The table holds calculated Fermi velocity and density of states near the Fermi level. It covers 10 crystals of two elements. The method is SCAN, and the program is VASP. The structures used here come from an earlier relaxation with PBE. Unlike the other columns, the mean atomic mass needs no calculation. It is fixed by the formula.

```
crystal    structure  mean atomic mass (u)  mean Fermi velocity (×10⁵ m/s)  DOS within 0.2 eV of the Fermi level (states/eV per atom)
AgW2            Fmmm                158.52                           5.353                                                      0.674
AgTe     zinc blende                117.73                           5.683                                                      0.858
LiAu       CsCl type                101.95                           9.426                                                      0.211
Ni3Pd          Fm-3m                 70.62                           3.728                                                      0.961
NiSe       NiAs type                 68.83                           4.116                                                      0.632
AlAg         WC type                 67.43                          10.122                                                      0.245
CoCu         WC type                 61.24                           5.673                                                      0.478
V3Ga            Cmmm                 55.64                           2.966                                                      1.073
TiN        rock salt                 30.94                           7.252                                                      0.413
Li3Ga          Fm-3m                 22.64                           8.367                                                      0.386
```

The density of states near the Fermi level ranges from 0.211 states/eV per atom for LiAu to 1.073 states/eV per atom for V3Ga. A higher Fermi velocity tends to go with a lower density of states near the Fermi level. AgTe and NiSe are one exception to this. The Fermi velocity of AgTe is higher (5.683 ×10⁵ m/s against 4.116 ×10⁵ m/s). Its density of states near the Fermi level is higher (0.858 states/eV per atom against 0.632 states/eV per atom). AgTe and CoCu have nearly the same Fermi velocity, 5.683 ×10⁵ m/s and 5.673 ×10⁵ m/s. Their densities of states near the Fermi level differ clearly, at 0.858 states/eV per atom and 0.478 states/eV per atom.